Using PET-OMAD-S in UPET 0.3.1, we computed the elastic constant C13, formation energy and elastic constant C12 of 16 crystals that contain gallium. The table summarizes what came out.

| crystal | structure | C13 (GPa) | formation energy (eV/atom) | C12 (GPa) |
|---|---|---|---|---|
| Ga3BiAs2 | I-4m2 | 41.30 | −0.1461 | 25 |
| Ga4In4Bi4Sb3As | R3m | 25.40 | 0.0040 | 28 |
| AlGa3InSb5 | R3m | 24.83 | −0.1006 | 30 |
| Ga3InTl2P6 | P-4m2 | 52.73 | −0.1302 | 31 |
| AlGaInSb3 | P3m1 | 26.01 | −0.0870 | 33 |
| GaIn3As3P | R3m | 34.48 | −0.1942 | 39 |
| GaIn2SbAs4 | I-4 | 43.67 | −0.0071 | 45 |
| Ga8SbP5N2 | R3m | 49.51 | −0.2009 | 64 |
| Ti6Ga2B | P-62m | 97.39 | −0.4658 | 65 |
| GaInCu2S4 | I-42m | 66.80 | −0.5607 | 69 |
| YAl2GaN4 | I4/mmm | 139.90 | −0.9398 | 80 |
| GaAgTeSe | P4/mmm | 34.48 | −0.1601 | 84 |
| Al5GaPN5 | P3m1 | 98.34 | −1.1298 | 112 |
| Ga3In5N8 | P-4 | 123.01 | −0.2085 | 120 |
| Al2Ga3InN6 | R3 | 89.00 | −0.7861 | 123 |
| YGa2N3 | P-3m1 | 88.77 | −0.6348 | 140 |

- In most rows, a higher elastic constant C13 is paired with a lower formation energy. Treat this as a tendency, not a rule.
- Ga3InTl2P6 and GaIn3As3P go against this tendency. The elastic constant C13 of Ga3InTl2P6 (52.73 GPa) is higher than that of GaIn3As3P (34.48 GPa), yet its formation energy (−0.1302 eV/atom) is higher than the formation energy of GaIn3As3P (−0.1942 eV/atom).
- Group the rows into the 6 crystals that contain nitrogen and the rest. The first group has a mean formation energy of −0.6500 eV/atom, the second a mean of −0.1848 eV/atom.